# Density of states near the Fermi level, outward shift of the neighbours and maximum shift of a host atom across point defects in crystals that contain sulfur

The table lists 7 point defects in crystals that contain sulfur with their density of states near the Fermi level, outward shift of the neighbours and maximum shift of a host atom. All values come from GFN1-xTB calculations run in tblite.

| crystal | crystal structure | defect | DOS within 0.4 eV of the Fermi level (states/eV per atom) | mean outward shift of neighbours (Å) | max. shift of a host atom (Å) |
|---|---|---|---|---|---|
| NbS2 | – | S-on-Nb antisite, sheet, cell of 36 atoms | 0.77 | 0.04 | 0.2 |
| NbWMo2S8 | Pmm2 | Mo vacancy (site 1 of 2), cell of 23 atoms | 0.56 | -0.02 | 0.7 |
| Pt3TeSe4S | Cm | S-on-Se antisite (site 4 of 4), cell of 27 atoms | 0.19 | -0.04 | 0.1 |
| NbW2MoS8 | P-6m2 | S vacancy (site 3 of 4), cell of 35 atoms | 0.26 | -0.10 | 0.1 |
| NbW3S8 | Pmm2 | S vacancy (site 1 of 4), cell of 23 atoms | 0.34 | -0.06 | 0.1 |
| MoS3 | Imma | Mo-on-S antisite (2-fold site), cell of 32 atoms | 0.58 | 0.03 | 0.6 |
| NbMoS4 | P-6m2 | Mo vacancy, cell of 23 atoms | 0.79 | 0.01 | 0.1 |

In the table, the Mo vacancy in NbMoS4 has the highest density of states near the Fermi level. That value is 0.79 states/eV per atom. At the other end sits the S-on-Se antisite in Pt3TeSe4S, with 0.19 states/eV per atom. Put the density of states near the Fermi level next to the outward shift of the neighbours. Where the density of states near the Fermi level is higher, the outward shift of the neighbours is mostly larger as well. The S vacancy in NbW2MoS8 and the S-on-Se antisite in Pt3TeSe4S break the pattern. The density of states near the Fermi level of the S vacancy in NbW2MoS8 is higher: 0.26 states/eV per atom against 0.19 states/eV per atom. But its outward shift of the neighbours is smaller: -0.10 Å against -0.04 Å.